**Calculated net spin moments per atom for crystals that contain arsenic**

What follows are calculated net spin moments per atom for 10 crystals that contain arsenic. I did the calculations in VASP at the r2SCAN level. The structures themselves come from an earlier relaxation with PBE. Unlike the other columns, the mean atomic mass needs no calculation. The formula determines it.

\begin{tabular}{lrr}
\hline
crystal & mean atomic mass (u) & net moment per atom (μB) \\
\hline
MnFeAs (P-62m) & 61.90 & 1.6 \\
FeNi2AsO6 (R3) & 34.41 & 0.5 \\
LiFeAs (P4/nmm) & 45.90 & 0.7 \\
FePtAs (P-62m) & 108.62 & 1.0 \\
FeAs (Pnma) & 65.38 & 0.0 \\
CaLi3MnAs3 (R-3) & 42.58 & 0.0 \\
Mn3Fe2RuAs3 (Amm2) & 66.93 & 1.5 \\
HfVAsP (Imm2) & 83.83 & 0.2 \\
Fe2As (P-62m) & 62.20 & 1.5 \\
TbAs (rock salt) & 116.93 & 0.0 \\
\hline
\end{tabular}

In this table, mean atomic mass does not follow net spin moment per atom in any consistent direction. The 7 crystals that contain iron have a mean net spin moment per atom of 1.0 μB. For the others it is 0.1 μB.